This table gives calculated band gaps for 10 crystals that contain lithium. The method is TPSS, and the program is VASP. All calculations start from structures that had been relaxed with r2SCAN. No calculation enters the mean atomic mass, which is fixed by the formula of each crystal.

```
crystal	structure	mean atomic mass (u)	band gap (eV)
Na2LiF6	P321	19	0.000
CaLiN	Pnma	20	1.431
LiV2O5	Pnma	24	0.455
Li4V2WMoO8	P-1	34	0.000
LiInO2	P6_3/mmc	38	2.090
LiInO2	P4/mmm	38	0.000
LiInO2	I4_1/amd	38	2.022
LiInO2	R-3m	38	2.097
LiAg	Cmcm	57	0.000
LiAlAg2	P4/mmm	62	0.000
```

Averaged over the 4 crystals that contain indium, the band gap is 1.552 eV. For the remaining crystals it is 0.314 eV. In this table, the mean atomic mass and the band gap show no clear relation.